## Computed Debye temperature and maximum zone-centre phonon frequency without LO shift in crystals of space group P4/mmm

This table holds the Debye temperature and maximum zone-centre phonon frequency without LO shift of 9 crystals of space group P4/mmm. All values were computed in CP2K 2026.2 at the PBE level.

| crystal | elastic Debye temperature (K) | max. phonon at Γ, no LO shift (cm⁻¹) |
|---|---|---|
| Al4CuPt | 346.0 | 312.3 |
| YPbPS | 301.2 | 197.8 |
| ZrAlC2 | 665.7 | 643.7 |
| Pb2SeS | 210.8 | 94.8 |
| ZrZn2Al | 426.1 | 306.7 |
| ZrTiN2 | 758.7 | 550.1 |
| LaSc2S4Br | 242.7 | 299.6 |
| WSnO4 | 493.8 | 569.6 |
| LaSc2S4Cl | 261.3 | 327.2 |

Crystals with a higher Debye temperature mostly have a higher maximum zone-centre phonon frequency without LO shift as well, though not in every case. Compare ZrZn2Al and LaSc2S4Cl: the Debye temperature is 426.1 K for ZrZn2Al and 261.3 K for LaSc2S4Cl, while the maximum zone-centre phonon frequency without LO shift is 306.7 cm⁻¹ and 327.2 cm⁻¹. So here the higher Debye temperature goes with the lower maximum zone-centre phonon frequency without LO shift.